Computed volume per atom and formation energy, crystals that contain chlorine

SevenNet was used with SevenNet-l3i5 to calculate the volume per atom and formation energy of the 15 crystals that contain chlorine tabulated below. The column giving mean atomic mass is obtained from each formula and is not an outcome of the calculations.

| crystal | mean atomic mass (u) | volume per atom (Å³) | formation energy (eV/atom) |
|---|---|---|---|
| Al2ClF5 (I4/mmm) | 23.1 | 13.59 | -3.119 |
| Y4PClO4 (C2/m) | 48.6 | 17.54 | -2.945 |
| Cs2CdClF3 (Immm) | 67.2 | 26.37 | -2.275 |
| K2NaCl3 (P-3m1) | 34.6 | 29.08 | -1.939 |
| Li2HClO (Pnma) | 13.3 | 15.35 | -1.681 |
| CsTiCl3 (cubic perovskite) | 57.4 | 26.28 | -1.623 |
| Cs2TlBiCl6 (Fm-3m) | 89.2 | 38.80 | -1.487 |
| Rb2CdPbCl6 (P4/mmm) | 70.3 | 33.55 | -1.486 |
| KCdCl3 (cubic perovskite) | 51.6 | 29.11 | -1.458 |
| Cs2SnI3Cl3 (R3m) | 96.8 | 42.56 | -1.286 |
| Na4MgTe2Cl2 (I4/mmm) | 49.2 | 25.99 | -1.215 |
| BaCSNCl (P2_1/m) | 46.2 | 24.55 | -1.174 |
| Cs2RhI3Cl3 (R3m) | 95.1 | 38.66 | -1.109 |
| GaSnCl5 (Immm) | 52.2 | 29.37 | -0.968 |
| FeBiCl (Pmn2_1) | 100.1 | 21.75 | -0.082 |

In most cases, the entries with a larger volume per atom are also those with a higher mean atomic mass. One counter-example is GaSnCl5, whose volume per atom of 29.37 Å³ is larger than the 21.75 Å³ of FeBiCl. Even so, its mean atomic mass is lower, at 52.2 u compared with 100.1 u. The largest volume per atom in the table belongs to Cs2SnI3Cl3 (42.56 Å³), and the smallest to Al2ClF5 (13.59 Å³). The mean volume per atom is 34.53 Å³ for the 5 crystals that contain caesium and 23.99 Å³ for those that do not.